# Comparing crystals of space group P-43m by volume per atom, effective electron mass and refractive index

Here we collect 21 crystals of space group P-43m and their volume per atom, effective electron mass and refractive index. Every value was calculated with PBEsol, using VASP. Calculations like these don't tell us whether all of these crystals can actually be made, and some of them exist only on paper.

\begin{tabular}{lrrr}
\hline
crystal & volume per atom (Å³) & electron mass (mₑ) & long-wavelength refractive index \\
\hline
Na3Li5O4 & 10.5 & 0.49 & 1.742 \\
Mg3HgSe4 & 26.8 & 0.13 & 2.476 \\
K4SnO4 & 19.0 & 0.45 & 1.748 \\
Na3CaYS4 & 26.7 & 0.56 & 1.996 \\
Sr4Cl7F & 26.3 & 0.42 & 1.716 \\
Na3CaBiSe4 & 31.4 & 0.59 & 2.365 \\
K7NaS4 & 31.8 & 0.35 & 1.796 \\
K7NaSe4 & 35.5 & 0.31 & 1.856 \\
Mg4TiN4 & 12.3 & 2.60 & 2.511 \\
K7NaO4 & 20.5 & 0.39 & 1.799 \\
GaAl3N4 & 10.7 & 0.44 & 2.215 \\
Na7LiO4 & 13.4 & 0.34 & 1.786 \\
Li3NbS4 & 27.1 & 1.83 & 1.772 \\
K5Na3S4 & 29.5 & 0.33 & 1.830 \\
K3Na5S4 & 26.9 & 0.31 & 1.860 \\
Hf3TiO8 & 10.5 & 2.07 & 2.354 \\
Be4SeS3 & 14.8 & 0.34 & 2.364 \\
Na3CaLaSe4 & 32.1 & 0.47 & 2.088 \\
K3Li5S4 & 22.6 & 0.37 & 1.931 \\
Rb3KNa4Te4 & 40.8 & 0.25 & 1.997 \\
Ca4Cl5F3 & 20.5 & 0.61 & 1.708 \\
\hline
\end{tabular}

The refractive index and the effective electron mass show no obvious trend against each other in this set.